The entries of the following table give the effective electron mass and mean nearest-neighbour distance of 14 crystals of four elements, as computed with PBE+D3(BJ) in CP2K 2026.2.

```
crystal	electron mass (mₑ)	mean nearest-neighbour distance (Å)
LuAgPF (R3m)	1.134	2.45
Li3PSe3S (Cm)	1.075	2.25
SrAl2B2S7 (R32)	1.021	1.99
CsSbH2O4 (P2_1)	0.642	1.52
LiAlBr2Cl2 (Cm)	0.431	2.41
MgPb5Te3Se3 (P3m1)	0.355	2.91
K6IBrO2 (P4/mmm)	0.342	2.82
RbKSn2O3 (R-3m)	0.286	2.36
MgZnSn2O6 (R3)	0.217	2.05
K4ZnCd3O6 (P1)	0.208	2.25
InGaZnO4 (R3m)	0.178	2.01
MgInS2I (P2/m)	0.176	2.59
MgZn2CdSe4 (Cm)	0.106	2.50
CdCu2SiSe4 (I-4)	0.061	2.39
```

The effective electron mass ranges from 0.061 mₑ for CdCu2SiSe4 to 1.134 mₑ for LuAgPF. Comparing the effective electron mass with the mean nearest-neighbour distance across the table reveals no clear trend.

Some of these crystals exist only on paper, and calculations of this kind do not reveal whether they can be made.